### Computed gap between filled and empty levels and change in volume per atom for point defects in crystals that contain oxygen

Below: gap between filled and empty levels and change in volume per atom for 7 point defects in crystals that contain oxygen, as calculated with r2SCAN in the unnamed plane-wave code.

| crystal | crystal structure | defect | gap between filled and empty levels (eV) | change in volume (%) |
|---|---|---|---|---|
| ZnGeO3 | R3c | Si-doped, cell of 40 atoms | 2.635 | -1.4 |
| BaLa2PdO5 | P4/mbm | Fe-doped, cell of 36 atoms | 1.357 | -0.1 |
| Zr3HfO8 | I-42m | Nb-doped, cell of 48 atoms | 0.407 | -0.3 |
| MgZnO2 | Pmn2_1 | Ag-doped, cell of 32 atoms | 0.148 | 2.0 |
| Zr2HfTiO8 | I-4 | In-doped, cell of 48 atoms | 0.000 | 0.7 |
| ZnAg2SiO4 | Pc | Ga-doped, cell of 32 atoms | 0.000 | 0.6 |
| Sc2O3 | C2/m | Sn-doped, cell of 30 atoms | 0.000 | 1.0 |

The change in volume per atom was largest for Ag-doped MgZnO2 (2.0 %) and smallest for Si-doped ZnGeO3 (-1.4 %). The table showed a tendency for the gap between filled and empty levels to be smaller in crystals whose change in volume per atom was larger. Ag-doped MgZnO2 and In-doped Zr2HfTiO8 were one exception. Although Ag-doped MgZnO2 had the larger change in volume per atom (2.0 %, against 0.7 % for In-doped Zr2HfTiO8), its gap between filled and empty levels of 0.148 eV was larger than the 0.000 eV of In-doped Zr2HfTiO8.